Distance to the site's neighbours and change in volume per atom for a set of point defects in crystals that contain phosphorus

This section reports the distance to the site's neighbours and change in volume per atom of 13 point defects in crystals that contain phosphorus. The values were computed at the PET-OMAD-S level using UPET.

| crystal | crystal structure | defect | mean distance to neighbours (Å) | change in volume (%) |
|---|---|---|---|---|
| Al2InP3 | P3m1 | Mg-doped, cell of 24 atoms | 2.4718 | -0.5 |
| In2AsP | P-4m2 | Sb-doped, cell of 32 atoms | 2.7583 | 1.3 |
| GaAlP2 | R3m | 25% Si | 2.3084 | -1.1 |
| TaNbMo4P6 | Cm | S-doped, cell of 24 atoms | 2.4546 | 0.0 |
| Al2In4PN5 | Cm | Ge-doped, cell of 24 atoms | 1.9611 | 1.0 |
| CuPdP | P-62m | 11.1% S | 2.5050 | 0.4 |
| ZnSnP2 | I-42d | 10% Te | 2.7616 | 2.3 |
| Al2BiP | R-3m | 3.12% Hf, −1.2% biaxial strain in the (0001) plane | 2.5564 | 0.2 |
| MgHfP2 | R-3m | Se-doped, cell of 28 atoms | 2.7544 | 0.7 |
| BaAl2P2 | P6_3/mmc | Ge-doped, cell of 30 atoms | 2.4973 | 1.0 |
| GaIn4As3P2 | R3m | 25% Te | 2.8969 | 4.2 |
| AlGaPN | Pmm2 | Zn-doped, cell of 32 atoms | 2.1976 | -0.4 |
| Ca2Sc2P2C | P-6m2 | 12.5% Ge | 2.8041 | 1.1 |

The distance to the site's neighbours ranges from 1.9611 Å for Ge-doped Al2In4PN5 to 2.8969 Å for GaIn4As3P2 with 25% Te. Where the change in volume per atom is larger, the distance to the site's neighbours is mostly larger too.

The tendency does not hold for Ge-doped Al2In4PN5 and Mg-doped Al2InP3. Of the two, Ge-doped Al2In4PN5 has the larger change in volume per atom, at 1.0 % compared with -0.5 %. Its distance to the site's neighbours, however, is smaller: 1.9611 Å compared with 2.4718 Å. Ge-doped BaAl2P2 and Al2BiP with 3.12% Hf likewise do not follow the tendency. With 1.0 %, Ge-doped BaAl2P2 has a larger change in volume per atom than Al2BiP with 3.12% Hf, which reaches 0.2 %. The distance to the site's neighbours of Ge-doped BaAl2P2 is nonetheless smaller, at 2.4973 Å against 2.5564 Å. Among the 6 entries that contain aluminium, the mean distance to the site's neighbours is 2.3321 Å. Among the other entries, it is 2.7050 Å.